Below are 12 silicon vacancies in crystals that contain germanium with their maximum shift of a host atom, defect formation energy and outward shift of the neighbours, each calculated with SevenNet-l3i5 using SevenNet.

```
crystal     crystal structure                                                defect  max. shift of a host atom (Å)  defect formation energy (eV)  mean outward shift of neighbours (Å)
Ni6SiGe                P4/mmm                          Si vacancy, cell of 31 atoms                           0.03                           3.0                                   0.0
Si2GeN4                    Pm            Si vacancy (site 1 of 4), cell of 27 atoms                           0.24                          10.9                                   0.2
SiGe                     Imm2            Si vacancy (site 3 of 5), cell of 29 atoms                           0.25                           1.8                                  −0.2
Si3GeO8                  C2/m            Si vacancy (site 1 of 2), cell of 35 atoms                           0.26                          14.0                                   0.1
Si5Ge3                     Cm            Si vacancy (site 4 of 5), cell of 31 atoms                           0.31                           1.7                                  −0.3
Si4GeSn                  Imm2  Si vacancy (next to 2 Ge and 2 Si), cell of 29 atoms                           0.33                           2.3                                  −0.2
Si3Ge                      C2           Si vacancy (next to 4 Si), cell of 23 atoms                           0.38                           2.2                                  −0.3
Si6GeSn2C7               P3m1            Si vacancy (site 1 of 6), cell of 47 atoms                           0.39                           6.0                                   0.4
Si5Ge2C3                   C2            Si vacancy (site 2 of 3), cell of 29 atoms                           0.73                           1.2                                   0.5
SnGeSiC                    Pm           Si vacancy (next to 4 Ge), cell of 23 atoms                           1.62                           0.4                                  −0.5
SiGe3                    R-3m                          Si vacancy, cell of 31 atoms                           2.04                           1.4                                  −0.5
Si4Ge2SnC3                 Cm            Si vacancy (site 2 of 4), cell of 29 atoms                           2.78                          −0.2                                   0.0
```

In this table, the Si vacancy in Si4Ge2SnC3 has the largest maximum shift of a host atom, at 2.78 Å, and the Si vacancy in Ni6SiGe the smallest, at 0.03 Å. On the whole, a larger maximum shift of a host atom goes with a lower defect formation energy, but not in every case.

One exception is the Si vacancy in Si6GeSn2C7, with a maximum shift of a host atom of 0.39 Å and a defect formation energy of 6.0 eV, compared with the Si vacancy in SiGe, with a maximum shift of a host atom of 0.25 Å and a defect formation energy of 1.8 eV. Its maximum shift of a host atom is larger, but its defect formation energy is higher. Taking only the 4 crystals that contain carbon, the mean maximum shift of a host atom is 1.38 Å. The remaining crystals average 0.48 Å.

For the defect energies, the defects are neutral and atoms are exchanged with the pure elements.